**Crystals of space group P-4m2: density and volume per atom**

Here we look at 14 crystals of space group P-4m2. Their density and volume per atom were calculated in Quantum ESPRESSO with PBEsol, and the table below shows the results. The mean atomic mass is included for comparison. It follows from the formula rather than from any calculation.

```
crystal        density (g/cm³)  volume per atom (Å³)  mean atomic mass (u)
FePd3Pt4                16.584                  14.5                   144
Hf2SiGeTe2               9.393                  21.0                   119
TaSnC2                   8.890                  15.1                    81
Ti2Al2Cu2PtRh            8.615                  13.8                    72
Nb2Fe2SbAs               8.543                  16.0                    82
Hg4TeSeS2                7.811                  28.5                   134
HfTiNi2Si2               7.430                  14.9                    67
HfAlTlAs2                7.137                  26.0                   112
Zr3Ti3In2C2              6.646                  16.8                    67
HfAlTlP2                 6.375                  24.6                    94
In3CuAs2Se2              5.694                  26.1                    89
HfSnS4                   5.641                  20.9                    71
Ca6As2I3Br3              3.877                  30.9                    72
Na2MgSe2                 2.716                  27.9                    46
```

The volume per atom is largest for Ca6As2I3Br3, at 30.9 Å³, and smallest for Ti2Al2Cu2PtRh, at 13.8 Å³. If you plot the density against the volume per atom, most points follow a falling trend, so a larger volume per atom usually means a lower density. Contrary to this tendency, Hg4TeSeS2 has a larger volume per atom than HfSnS4 (28.5 Å³ against 20.9 Å³), while its density is higher (7.811 g/cm³ against 5.641 g/cm³). It may seem surprising that Hg4TeSeS2 is denser than HfSnS4 while taking up more volume per atom. The explanation is the mean atomic mass, which is 134 u for Hg4TeSeS2 and only 71 u for HfSnS4. Density is mass over volume per atom, and the heavier atoms more than make up for the extra room. If we split the table into the 3 crystals that contain selenium and the remaining ones, the mean volume per atom is 27.5 Å³ for the first group and 19.5 Å³ for the second.